## Table of minimum direct gap, surface energy and mean nearest-neighbour distance for films with (001) faces

Using r2SCAN in GPAW, we calculate the minimum direct gap, surface energy and mean nearest-neighbour distance for each of 14 films with (001) faces. The table shows the values.

```
crystal       crystal structure    film  minimum direct gap (eV)  surface energy (J/m²)  mean nearest-neighbour distance (Å)
CsI(001)              rock salt   7.8 Å                    4.611                   0.08                                3.833
CsI3(001)                  Pnma  10.1 Å                    2.138                   0.09                                3.159
NaI(001)              rock salt  12.8 Å                    4.542                   0.13                                3.190
NaCl(001)             rock salt   8.4 Å                    5.899                   0.20                                2.781
PbSe(001)             rock salt  12.4 Å                    1.339                   0.20                                2.852
AgCl(001)             rock salt  13.6 Å                    2.810                   0.22                                2.754
GaAs(001)                  Pa-3   7.1 Å                    1.939                   0.30                                2.428
BaS(001)              rock salt  12.9 Å                    2.468                   0.37                                3.154
MgSe(001)             rock salt  16.3 Å                    2.812                   0.40                                2.694
CaSe(001)             rock salt  11.8 Å                    2.693                   0.44                                2.938
MgS(001)              rock salt  15.5 Å                    3.796                   0.49                                2.570
ZnF2(001)                rutile   4.7 Å                    4.641                   0.88                                1.873
PdPtAs4(001)             P2_1/c   6.0 Å                    0.474                   0.90                                2.403
AlN(001)              rock salt   6.1 Å                    3.710                   1.52                                2.009
```

Of all entries, CsI(001) shows the largest mean nearest-neighbour distance (3.833 Å) and ZnF2(001) the smallest mean nearest-neighbour distance (1.873 Å). In most cases, a higher surface energy goes with a smaller mean nearest-neighbour distance. BaS(001) and NaCl(001) go against this tendency: BaS(001) has the higher surface energy (0.37 J/m² against 0.20 J/m²), yet its mean nearest-neighbour distance is larger, 3.154 Å against 2.781 Å. A second exception involves CaSe(001) and AgCl(001): CaSe(001) has the higher surface energy (0.44 J/m² against 0.22 J/m²), yet its mean nearest-neighbour distance is larger than that of AgCl(001) (2.938 Å against 2.754 Å).